The following table holds calculated mean nearest-neighbour distance, formation energy and density for 12 crystals with the spinel structure. The calculations used PET-OMat-S and were run in UPET 0.3.1. Unlike the other columns, the mean atomic mass is taken from the formula, not from the calculations.

```
crystal,mean nearest-neighbour distance (Å),formation energy (eV/atom),density (g/cm³),mean atomic mass (u)
MgSc2S4,2.5013,-1.79,2.6,35
Sc2CdS4,2.5608,-1.57,3.5,47
MnCr2S4,2.3963,-0.71,3.7,41
MgSc2Se4,2.6258,-1.57,4.0,61
Y2MgSe4,2.6930,-1.72,4.3,74
ZnCo2S4,2.2772,-0.52,4.6,44
MgCr2Se4,2.5590,-0.74,4.7,63
Y2ZnSe4,2.6261,-1.52,4.8,80
Co2CuS4,2.2533,-0.43,4.8,44
Y2CdSe4,2.7483,-1.53,4.9,87
Cr2HgS4,2.4388,-0.58,5.2,62
Lu2CdSe4,2.7252,-1.49,6.6,111
```

A larger mean nearest-neighbour distance is, for the most part, accompanied by a higher mean atomic mass. The tendency does not hold for MgSc2S4 and ZnCo2S4. Although MgSc2S4 has a larger mean nearest-neighbour distance (2.5013 Å, compared with 2.2772 Å), its mean atomic mass is lower: 35 u against 44 u.